Table of change in volume per atom, distance to the site's neighbours and substitution energy for point defects in crystals that contain ruthenium

The table lists change in volume per atom, distance to the site's neighbours and substitution energy for 9 point defects in crystals that contain ruthenium, calculated at the SevenNet-l3i5 level with SevenNet.

| crystal | crystal structure | defect | change in volume (%) | mean distance to neighbours (Å) | substitution energy (eV) |
|---|---|---|---|---|---|
| Al2Ru | I4/mmm | Ir-doped, −0.5% biaxial strain in the (001) plane, cell of 27 atoms | 0.0 | 2.797 | −0.43 |
| NiPd2RuGe2 | P-4m2 | Mn-doped, cell of 24 atoms | −0.8 | 2.522 | −0.12 |
| RuSi | P2_13 | Tc-doped, cell of 32 atoms | −0.1 | 2.710 | 0.21 |
| TiTaRu2 | P4/mmm | Zr-doped, cell of 32 atoms | 1.6 | 2.767 | 0.77 |
| SrNbRu2Si2 | P4mm | W-doped, cell of 24 atoms | −0.9 | 2.739 | 1.40 |
| Al2PtRu | Heusler | Cu-doped, cell of 32 atoms | −0.2 | 2.626 | 1.94 |
| SrCaRu2O6 | Amm2 | Cl-doped, cell of 30 atoms | 3.1 | 2.220 | 2.08 |
| PtRuO4 | Cmmm | N-doped, cell of 24 atoms | 0.5 | 1.951 | 2.93 |
| RuO2 | P4_2/mnm | C-doped, cell of 24 atoms | 1.0 | 1.959 | 3.53 |

The distance to the site's neighbours ranges from 1.951 Å for N-doped PtRuO4 to 2.797 Å for Ir-doped Al2Ru. Crystals with a larger distance to the site's neighbours mostly have a lower substitution energy, though not without exception. The tendency does not hold for W-doped SrNbRu2Si2 and Mn-doped NiPd2RuGe2. With a larger distance to the site's neighbours (2.739 Å against 2.522 Å), W-doped SrNbRu2Si2 still has a higher substitution energy (1.40 eV against −0.12 eV). The 3 crystals that contain oxygen have a mean distance to the site's neighbours of 2.043 Å, the others one of 2.693 Å. Only neutral defects are considered. The pure elements serve as the source and sink for added or removed atoms.